The density and mean nearest-neighbour distance shown here were calculated for 10 crystals of space group R-3 that contain oxygen with MACE 0.3.16 at the MACE-MPA-0 level.

<table>
<tr><th>crystal</th><th>density (g/cm³)</th><th>mean nearest-neighbour distance (Å)</th></tr>
<tr><td>TaSn2BiO6</td><td>7.676</td><td>2.14</td></tr>
<tr><td>LuScO3</td><td>6.988</td><td>2.11</td></tr>
<tr><td>NaTaO3</td><td>6.241</td><td>2.02</td></tr>
<tr><td>La2TeO6</td><td>6.153</td><td>2.04</td></tr>
<tr><td>TiVO3</td><td>4.468</td><td>1.95</td></tr>
<tr><td>Li8HfO6</td><td>4.014</td><td>1.96</td></tr>
<tr><td>Ti8O13</td><td>3.968</td><td>1.94</td></tr>
<tr><td>CaZnC2O6</td><td>3.350</td><td>1.49</td></tr>
<tr><td>Li8ZrO6</td><td>2.909</td><td>1.96</td></tr>
<tr><td>Li8TiO6</td><td>2.576</td><td>1.95</td></tr>
</table>

TaSn2BiO6 has the highest density in the table (7.676 g/cm³), and Li8TiO6 has the lowest density (2.576 g/cm³). For most crystals, the larger the mean nearest-neighbour distance, the higher the density. Compare Li8ZrO6 and TiVO3. With 1.96 Å, the mean nearest-neighbour distance of Li8ZrO6 is larger than the 1.95 Å of TiVO3, yet its density, 2.909 g/cm³, is lower than 4.468 g/cm³. A further case is Li8TiO6 against CaZnC2O6. Although Li8TiO6 has the larger mean nearest-neighbour distance (1.95 Å versus 1.49 Å), its density is lower, at 2.576 g/cm³ compared with 3.350 g/cm³ for CaZnC2O6.